### Table of volume per atom and lattice parameter c for crystals of space group C2/m that contain sulfur

This table contains 8 crystals of space group C2/m that contain sulfur. For each, the volume per atom and lattice parameter c were calculated with PBEsol in ABINIT 10.8.3.

```
crystal,volume per atom (Å³),c (Å)
Ta2SO4,20.8,5.95
Na3Lu2YS6,21.4,6.96
ZrTiSn2S8,22.2,7.07
Zr2TiSnS8,22.0,7.15
Sr6Si2SO,28.6,7.39
BaSn2PbS4,26.5,7.40
CsK2La3S6,29.5,7.90
Cs2KLa3S6,30.6,8.12
```

- The lattice parameter c ranges from 5.95 Å for Ta2SO4 to 8.12 Å for Cs2KLa3S6.
- Across the table, the lattice parameter c mostly increases with the volume per atom.
- Compared with Zr2TiSnS8, ZrTiSn2S8 has a larger volume per atom (22.2 Å³ against 22.0 Å³) but a lattice parameter c that is smaller (7.07 Å against 7.15 Å). This pair runs against the tendency.